## Maximum gap near the Fermi level and maximum atomic spin moment of point defects in crystals that contain nitrogen

For 7 point defects in crystals that contain nitrogen, the maximum gap near the Fermi level and maximum atomic spin moment were calculated with PBE+D3(BJ) using Quantum ESPRESSO, and the results are given below. The crystal structures were relaxed beforehand with PBE.

```
crystal	crystal structure	defect	max. gap near the Fermi level (eV)	max. spin moment of an atom (μB)
Si5GeN8	I-4	Si vacancy (site 1 of 2), cell of 27 atoms	2.64	0.470
Si3Ge3N8	R3	C-doped, cell of 28 atoms	1.41	0.424
Na3BN2	P2_1/c	B interstitial, cell of 25 atoms	1.23	0.099
Al3Ga2InN6	Cm	Ga vacancy (site 2 of 2), cell of 35 atoms	1.30	0.476
AlN	zinc blende	Cd-doped, cell of 54 atoms	2.80	0.125
Si2GeN4	I-42d	N interstitial, cell of 29 atoms	1.13	0.222
Si3N4	P6_3/m	C-doped, cell of 42 atoms	2.66	0.384
```

The Ga vacancy in Al3Ga2InN6 has the largest maximum atomic spin moment, 0.476 μB, while the B interstitial in Na3BN2 has the smallest, 0.099 μB. The maximum atomic spin moment and the maximum gap near the Fermi level show no clear relation in this table. Although their maximum atomic spin moments are close (0.470 μB for the Si vacancy in Si5GeN8, 0.476 μB for the Ga vacancy in Al3Ga2InN6), the maximum gap near the Fermi level of the Si vacancy in Si5GeN8 is 2.64 eV and that of the Ga vacancy in Al3Ga2InN6 is 1.30 eV.